**Crystals of space group I4/mcm: calculated density, formation energy and volume per atom**

The table below collects the calculated density, formation energy and volume per atom of 11 crystals of space group I4/mcm, obtained with MACE-MPA-0 in MACE. Unlike the other columns, the mean atomic mass comes from the formula, not from the calculations.

```
crystal   density (g/cm³)  mean atomic mass (u)  formation energy (eV/atom)  volume per atom (Å³)
Al2Ge               3.789                 42.20                        0.11                18.493
GaS                 3.921                 50.89                       -0.48                21.555
InS                 4.517                 73.44                       -0.44                27.000
GaInS3              4.541                 56.14                       -0.14                20.529
InAgS2              5.558                 71.70                       -0.21                21.423
InTe                5.945                121.21                       -0.32                33.855
La3In4Cl            6.590                113.93                       -0.87                28.707
CdPbS2              6.885                 95.93                       -0.43                23.138
TlS                 6.976                118.22                       -0.22                28.142
Co2B                8.256                 42.89                       -0.26                 8.627
NiMo2               9.992                 83.53                        0.06                13.882
```

Across the table, the volume per atom is largest for InTe (33.855 Å³) and smallest for Co2B (8.627 Å³). In general, a larger volume per atom goes together with a higher mean atomic mass, though not in every case. Against this tendency, GaS has a larger volume per atom than NiMo2 (21.555 Å³ against 13.882 Å³) but a lower mean atomic mass (50.89 u against 83.53 u).